Calculated distance to the site's neighbours, gap between filled and empty levels, change in volume per atom and maximum atomic spin moment for point defects in crystals that contain oxygen

Calculated values of the distance to the site's neighbours, gap between filled and empty levels, change in volume per atom and maximum atomic spin moment for 10 point defects in crystals that contain oxygen are collected in the table. The calculations used r2SCAN in the unnamed code.

```
crystal	crystal structure	defect	mean distance to neighbours (Å)	gap between filled and empty levels (eV)	change in volume (%)	max. spin moment of an atom (μB)
SiO2	P4_12_12	6.25% Fe	1.769	0.9	0.492	3.10
GeNi2O4	spinel	P-doped, cell of 56 atoms	2.137	0.0	2.191	1.68
CsIO3	R3m	N-doped, cell of 45 atoms	1.911	1.3	0.446	0.63
TiO2	P4_2/mnm	N-doped, cell of 24 atoms	2.014	1.3	0.891	0.62
Li2TaNbO6	R3	Mo-doped, cell of 40 atoms	1.972	0.0	-0.448	0.48
SiGe3O8	C2	8.33% Bi	2.100	0.8	2.997	0.24
Ba3SiO5	I4/mcm	Sb-doped, cell of 36 atoms	1.950	1.1	3.917	0.24
K2CO3	C2/c	8.33% B	1.358	0.4	0.398	0.22
La2O3	P-3m1	Pb-doped, cell of 45 atoms	2.590	0.5	-0.051	0.15
MgO2	Pa-3	3.12% B	1.255	0.0	1.907	0.14
```

Looking at the distance to the site's neighbours column, the largest value belongs to Pb-doped La2O3 (2.590 Å) and the smallest to MgO2 with 3.12% B (1.255 Å). Sorting by maximum atomic spin moment does not bring the distance to the site's neighbours into any recognisable order for this set.